All values of Young's modulus, density, formation energy and bulk modulus in this table come from PET-OMat-S+D3(BJ) calculations performed with UPET 0.3.1 on 17 crystals of space group Cm.

| crystal | Young's modulus (GPa) | density (g/cm³) | formation energy (eV/atom) | bulk modulus (GPa) |
|---|---|---|---|---|
| In6TeSe3S2 | 36.00 | 5.26 | -0.4871 | 26.2 |
| Ga2In4Se3S3 | 37.12 | 5.28 | -0.5188 | 26.8 |
| Bi4TeSe2S3 | 40.07 | 7.27 | -0.3661 | 27.6 |
| In4Se3S | 39.79 | 5.30 | -0.5163 | 27.6 |
| Sb6Te8Se | 42.27 | 6.51 | -0.1395 | 27.8 |
| Ga2InSe3 | 43.15 | 5.22 | -0.5178 | 29.4 |
| AlGa3Te2Se2 | 44.27 | 4.97 | -0.4240 | 29.5 |
| As4Se3S3 | 49.78 | 4.77 | -0.1574 | 30.4 |
| Ga5InSe4S2 | 45.14 | 4.80 | -0.5858 | 30.8 |
| Ga3In5S8 | 45.68 | 4.45 | -0.6312 | 30.8 |
| InBi2SbTeSe5 | 43.18 | 6.90 | -0.3520 | 34.5 |
| In2BiSbTe6 | 30.56 | 7.09 | -0.2148 | 38.2 |
| AlGaIn4Sb6 | 52.74 | 5.41 | -0.0315 | 45.0 |
| Ga4BiSb3 | 65.06 | 5.98 | -0.0311 | 46.8 |
| GaIn5As6 | 68.07 | 5.48 | -0.1805 | 55.9 |
| Mo2TeSe3 | 85.62 | 7.34 | -0.5736 | 57.2 |
| YSc2GaN4 | 254.27 | 5.38 | -1.5247 | 176.0 |

In most cases, a higher bulk modulus goes together with a higher Young's modulus. One deviation concerns In2BiSbTe6 and Ga2InSe3, where the bulk modulus is higher for In2BiSbTe6 (38.2 GPa, compared with 29.4 GPa for Ga2InSe3) but the Young's modulus of In2BiSbTe6 (30.56 GPa) is lower than that of Ga2InSe3 (43.15 GPa).